Crystals of two elements and their densities

Here are 12 crystals of two elements. The columns show densities. These are calculated values. The method is PBE, and the program is VASP 6.6.1. One column is not computed: the mean atomic mass. It is taken from the formula.

```
crystal	structure	density (g/cm³)	mean atomic mass (u)
Mg2O5	P-6m2	2.6	18.37
Al3N	P6/mmm	2.2	23.74
LiSi4	Cmmm	2.1	23.86
AlSi5	P6/mmm	2.9	27.90
MgGe	rock salt	3.7	48.47
WSi2	fluorite	7.8	80.00
In2O	rutile	4.9	81.88
Sr2Br	P6/mmm	2.9	85.05
SbSe5	Cmmm	4.4	86.10
Y3Rh	Cu3Au type	6.1	92.41
PtP	WC type	11.4	113.03
YW	P4/mmm	10.7	136.37
```

The density tends to follow the mean atomic mass. Crystals whose mean atomic mass is higher mostly have a density that is higher. SbSe5 and WSi2 break this trend. SbSe5 has the higher mean atomic mass of the two, 86.10 u against 80.00 u. Yet its density is lower: 4.4 g/cm³ against 7.8 g/cm³. SbSe5 has the heavier atoms. Yet it is the less dense of the two. The reason is volume. Each atom of SbSe5 takes up 32.8 Å³, against 17.0 Å³ for WSi2. Density is mean atomic mass over volume per atom. The extra volume more than makes up for the extra mass.